# The longitudinal speed of sound and maximum zone-centre phonon frequency without LO shift of crystals that contain tellurium

The table below lists the longitudinal speed of sound and maximum zone-centre phonon frequency without LO shift of 18 crystals that contain tellurium, all calculated with SevenNet-l3i5+D3(BJ) in SevenNet.

| crystal | longitudinal speed of sound (km/s) | max. phonon at Γ, no LO shift (cm⁻¹) |
|---|---|---|
| Zn5TeSe2S2 (I-4m2) | 4.41 | 296 |
| Mg4TeSe3 (Cm) | 4.33 | 304 |
| AlInCu2Te4 (I-4) | 3.74 | 303 |
| BeCd3Te2Se2 (P3m1) | 3.41 | 389 |
| LaAgTeO (P3m1) | 3.38 | 334 |
| Zn3Cd2Te5 (R3m) | 3.34 | 183 |
| MgCd3Te2Se2 (P3m1) | 3.34 | 253 |
| ZnCd3Te2Se2 (P3m1) | 3.32 | 192 |
| KPTeH2O3 (Cm) | 3.27 | 2434 |
| MgZn2Cd3Te6 (P3m1) | 3.26 | 256 |
| Zn3HgTe4 (P3m1) | 3.23 | 181 |
| MgHgTeSe (R3m) | 3.15 | 262 |
| ZnHgTeSe (R3m) | 3.12 | 200 |
| CdTe (wurtzite) | 3.08 | 145 |
| Cd3HgTe2Se2 (P3m1) | 2.98 | 182 |
| Sb4Te3Se3 (C2/m) | 2.96 | 193 |
| Bi2Sb4Te8Se (Cm) | 2.91 | 165 |
| Na3SbTe4 (I-43m) | 1.80 | 168 |

In general, the longitudinal speed of sound is higher where the maximum zone-centre phonon frequency without LO shift is higher, with some exceptions. A case that does not fit is that of MgHgTeSe and Zn3Cd2Te5. The maximum zone-centre phonon frequency without LO shift is 262 cm⁻¹ for MgHgTeSe and 183 cm⁻¹ for Zn3Cd2Te5, and the longitudinal speed of sound is 3.15 km/s and 3.34 km/s, so the crystal with the higher maximum zone-centre phonon frequency without LO shift here has the lower longitudinal speed of sound. The highest longitudinal speed of sound in the table belongs to Zn5TeSe2S2 (4.41 km/s), while Na3SbTe4 has the lowest (1.80 km/s).

A calculation of this kind does not reveal whether a crystal can be made. Some of the crystals considered here exist only on paper.